### Density of states near the Fermi level and substitution energy for a set of point defects in crystals that contain copper

In this exercise we work with 10 point defects in crystals that contain copper, whose density of states near the Fermi level and substitution energy were computed at the PBE level in GPAW 26.7.0.

```
crystal    crystal structure                      defect  DOS within 0.4 eV of the Fermi level (states/eV per atom)  substitution energy (eV)
CuBiTeO               P4/nmm  Ni-doped, cell of 32 atoms                                                      0.237                       0.3
Cu                       fcc  Ni-doped, cell of 27 atoms                                                      0.308                      -0.1
Cu2Sb                 P4/nmm  Pd-doped, cell of 24 atoms                                                      0.321                      -0.7
AlCu                    R-3m  Zn-doped, cell of 32 atoms                                                      0.321                       0.2
MgCu2            cubic Laves  Ag-doped, cell of 24 atoms                                                      0.379                       0.2
LuInCu2              Heusler  Ag-doped, cell of 32 atoms                                                      0.392                       0.8
ScCu2                 I4/mmm  Ag-doped, cell of 27 atoms                                                      0.404                       0.1
Zr3Cu4Si2              P-62m  As-doped, cell of 27 atoms                                                      0.420                      -0.2
Al6Cu2Ru               P-3m1  Fe-doped, cell of 36 atoms                                                      0.425                       0.8
Hf2CuSb3               P-4m2  Pt-doped, cell of 24 atoms                                                      0.527                      -1.0
```

The density of states near the Fermi level ranges from 0.237 states/eV per atom for Ni-doped CuBiTeO up to 0.527 states/eV per atom for Pt-doped Hf2CuSb3. No clear connection between density of states near the Fermi level and substitution energy can be read from these values. Both As-doped Zr3Cu4Si2 and Fe-doped Al6Cu2Ru have close values of density of states near the Fermi level (0.420 states/eV per atom and 0.425 states/eV per atom), yet As-doped Zr3Cu4Si2 has a substitution energy of -0.2 eV and Fe-doped Al6Cu2Ru one of 0.8 eV.

Defect energies are given for neutral defects, with atoms exchanged with the pure elements.